This file covers 12 crystals that contain palladium. Their formation energy and density of states near the Fermi level are results of calculations with PBEsol in Quantum ESPRESSO, not measured values. The mean atomic mass is not a calculated result. It follows directly from the chemical formula.

```
crystal             formation energy (eV/atom)  DOS within 0.2 eV of the Fermi level (states/eV per atom)  mean atomic mass (u)
Co2NiPd2 (R3m)                            0.08                                                       1.16                 77.88
Fe3CoAuPd (Amm2)                          0.05                                                       0.67                 88.31
NiPd (P4/mmm)                             0.04                                                       1.63                 82.56
CoNiPdPt (Pmmm)                          −0.01                                                       1.38                104.78
Pd3W2MoSi3 (I4mm)                        −0.10                                                       0.85                 96.35
MgAuPd6 (P4/mmm)                         −0.26                                                       1.04                107.47
AlAuPd6 (P4/mmm)                         −0.35                                                       0.93                107.81
PdGe (P2_13)                             −0.40                                                       0.32                 89.53
Pd4SiGe (P-6m2)                          −0.50                                                       0.47                 87.73
NiPdGe (P4/nmm)                          −0.51                                                       0.16                 79.25
PdPt3Ir2Si3 (Amm2)                       −0.52                                                       0.42                128.93
Pd2SiGe (P2_1/m)                         −0.56                                                       0.29                 78.39
```

A higher formation energy goes, for most of the crystals, with a higher density of states near the Fermi level. Fe3CoAuPd and MgAuPd6 run against the tendency: with a formation energy of 0.05 eV/atom against −0.26 eV/atom, Fe3CoAuPd has the higher formation energy, whereas its density of states near the Fermi level, 0.67 states/eV per atom against 1.04 states/eV per atom, is lower.